**Point defects in crystals that contain indium: calculated defect formation energy and gap between filled and empty levels**

For 13 point defects in crystals that contain indium, the defect formation energy and gap between filled and empty levels were calculated with PBE, using Quantum ESPRESSO. The results are given in the following table.

| crystal | crystal structure | defect | defect formation energy (eV) | gap between filled and empty levels (eV) |
|---|---|---|---|---|
| AlGa2InO6 | Cm | In-on-Ga antisite (6-fold site), cell of 30 atoms | 0.6 | 2.219 |
| Y2AlGa2InN6 | P1 | Y vacancy (site 1 of 2), cell of 35 atoms | 8.4 | 0.135 |
| Al3Ga2In3N8 | P3m1 | Ga-on-In antisite (site 1 of 3), cell of 48 atoms | -1.6 | 0.521 |
| Al3Ga2InN6 | P3m1 | N vacancy (site 4 of 6), cell of 35 atoms | 2.9 | 0.000 |
| Sc6GaIn2N9 | P-31m | N vacancy (site 2 of 3), cell of 35 atoms | 3.7 | 0.000 |
| Ga2InAs3 | Imm2 | As vacancy (next to 2 Ga and 2 In), cell of 29 atoms | 2.4 | 0.000 |
| Ga3In2As2P3 | Cm | In-on-Ga antisite (next to 1 As and 3 P), cell of 30 atoms | 0.3 | 0.508 |
| NaSrIn3P4 | P-43m | In interstitial, cell of 37 atoms | 0.9 | 0.000 |
| Al2GaInN4 | P-42m | In-on-Al antisite, cell of 32 atoms | 3.1 | 1.546 |
| GaInN2 | P-4m2 | In vacancy, cell of 31 atoms | 5.4 | 0.171 |
| CsInWMoO8 | P3m1 | O vacancy (site 4 of 4), cell of 35 atoms | 4.1 | 2.466 |
| GaInSbAs | R3m | As-on-In antisite, cell of 28 atoms | 1.5 | 0.146 |
| Ga3In5N8 | P-4 | H interstitial, cell of 33 atoms | 1.0 | 0.000 |

No clear relation between the gap between filled and empty levels and the defect formation energy was evident in this table. The defects were treated as neutral, and their energies referred to atoms exchanged with the pure elements.